## Crystals of space group P2_1/m that contain oxygen compared by density, band gap and mean nearest-neighbour distance

The table below lists the density, band gap and mean nearest-neighbour distance of 14 crystals of space group P2_1/m that contain oxygen, all calculated with PBEsol in VASP 6.6.1.

```
crystal     density (g/cm³)  band gap (eV)  mean nearest-neighbour distance (Å)
HfNbO4                  8.5          0.000                               2.0601
CuBiO2                  8.0          0.757                               1.9099
CdCuO2                  6.7          0.000                               1.9685
PbTiO3                  6.6          2.959                               1.9172
CdSn2O3                 6.3          0.000                               2.1324
CrCdO2                  5.7          0.000                               1.9857
ZrSiO4                  4.7          4.177                               1.7402
MnCrO4                  4.7          0.000                               1.8792
Na2SnAsCO7              3.5          0.000                               1.7078
CsClO3                  3.3          5.498                               1.8228
RbClO3                  2.9          5.505                               1.7859
NaClO3                  2.5          5.082                               1.6891
KClO3                   2.4          5.429                               1.7567
LiClO3                  2.3          5.049                               1.6075
```

The series LiClO3 5.049 eV, NaClO3 5.082 eV, KClO3 5.429 eV, RbClO3 5.505 eV, CsClO3 5.498 eV changes only one element, down the same group, yet the band gap shows no steady trend. In most cases, the crystal with the higher density has the smaller band gap. The tendency does not hold for PbTiO3 and Na2SnAsCO7. The density of PbTiO3 is higher, 6.6 g/cm³ against 3.5 g/cm³, but its band gap, 2.959 eV, is larger than that of Na2SnAsCO7, 0.000 eV.